In the table, 9 crystals that contain selenium are given with their band gaps, which were obtained from TASK calculations in GPAW. The crystal structures had been relaxed with PBEsol before these calculations. The mean atomic mass column is obtained from the formula alone, not from the calculations.

| crystal | structure | band gap (eV) | mean atomic mass (u) |
|---|---|---|---|
| BaSe2 | C2/c | 1.1 | 98.42 |
| Pb3Se2S | P-3m1 | 1.2 | 135.27 |
| HgPbSe2 | P3m1 | 1.2 | 141.43 |
| Pb2TeSe | R-3m | 1.4 | 155.24 |
| ZnPbSe2 | R3m | 1.6 | 107.63 |
| ZnSe | zinc blende | 2.9 | 72.18 |
| Y2SeO2 | I4/mmm | 3.6 | 57.76 |
| Al2CdSe4 | I-4 | 3.7 | 68.89 |
| ZnBeSe2 | R3m | 3.7 | 58.08 |

Among the listed crystals, 4 contain lead. Their mean band gap is 1.4 eV, against 3.0 eV for the others. Mean atomic mass and band gap tend to run in opposite directions: where the mean atomic mass is higher, the band gap is mostly smaller. Pb2TeSe and BaSe2 go against this. Although the mean atomic mass of Pb2TeSe (155.24 u) is higher than that of BaSe2 (98.42 u), a larger band gap is obtained for Pb2TeSe: 1.4 eV against 1.1 eV.